The following table summarizes the Young's modulus, mean nearest-neighbour distance and bulk modulus calculated for 14 crystals that contain yttrium, where every calculation used PET-OMAD-S in UPET.

| crystal | Young's modulus (GPa) | mean nearest-neighbour distance (Å) | bulk modulus (GPa) |
|---|---|---|---|
| Y3Mg2Tl (P-3m1) | 53.0 | 3.1855 | 46.56 |
| RbYAl8 (C2/m) | 60.0 | 2.7400 | 56.08 |
| Y3ZnAg2 (P-3m1) | 73.5 | 3.0553 | 67.38 |
| Y3ScCu4 (Im-3m) | 91.2 | 2.9216 | 76.34 |
| Y4SeS3 (Pm-3m) | 94.6 | 2.7599 | 93.10 |
| YAgSn (P-62m) | 102.0 | 2.9089 | 76.02 |
| YAlN2 (R3m) | 111.3 | 1.9901 | 132.65 |
| Y4PS3 (Pm-3m) | 117.9 | 2.7472 | 91.20 |
| YCuO2 (R-3m) | 142.0 | 1.9187 | 123.79 |
| YScIn2N4 (Pm) | 241.2 | 2.2979 | 173.90 |
| LuYCo6B4 (P6/mmm) | 287.5 | 2.1816 | 211.25 |
| YScAl2N4 (P2/m) | 292.9 | 2.1402 | 197.20 |
| Y2Sc3AlN6 (Cm) | 296.9 | 2.1562 | 179.57 |
| YSc5N6 (P-3m1) | 369.9 | 2.2587 | 194.82 |

Among the crystals in the table, YSc5N6 has the highest Young's modulus (369.9 GPa), whereas Y3Mg2Tl has the lowest (53.0 GPa). A higher bulk modulus is mostly found in crystals whose Young's modulus is also higher. For Y2Sc3AlN6 and LuYCo6B4 the tendency does not hold. With 296.9 GPa, the Young's modulus of Y2Sc3AlN6 is higher than the 287.5 GPa of LuYCo6B4, yet its bulk modulus, 179.57 GPa, is lower than 211.25 GPa.